Data: effective electron mass, minimum direct gap and effective hole mass of 12 crystals of four elements, each value calculated in GPAW with PBE.

```
crystal     structure  electron mass (mₑ)  minimum direct gap (eV)  hole mass (mₑ)
WMoPb2O8          I-4                 1.2                      3.0            1.51
Ca2ZnCdO4          Pm                 0.3                      1.6            1.38
BaSrHf2O6       Fm-3m                 0.5                      3.6            1.27
VBi2AsO8          I-4                 2.3                      2.4            1.19
BaHfAl2O6         R32                 0.5                      3.2            1.12
Sc3AlIn2N6       P3m1                 0.3                      1.5            0.86
NaLaHf2S6        Amm2                 0.4                      1.4            0.75
Ba2Al4AsP3       P2_1                 0.5                      1.1            0.63
Zn5PbSe3S3       P3m1                 0.9                      1.3            0.48
MgZn2Cd3O6         Cm                 0.1                      0.4            0.31
BiSbTe2Se          Cm                 0.1                      0.4            0.30
ZnCdHgS3         P3m1                 0.1                      0.5            0.21
```

The 3 crystals that contain hafnium have a mean minimum direct gap of 2.7 eV. The others have a mean of 1.4 eV. In most cases, a crystal whose minimum direct gap is larger also has a larger effective hole mass. BaHfAl2O6 and Ca2ZnCdO4 run against this tendency. BaHfAl2O6 has the larger minimum direct gap, 3.2 eV against 1.6 eV, but its effective hole mass, 1.12 mₑ, is smaller than the 1.38 mₑ of Ca2ZnCdO4.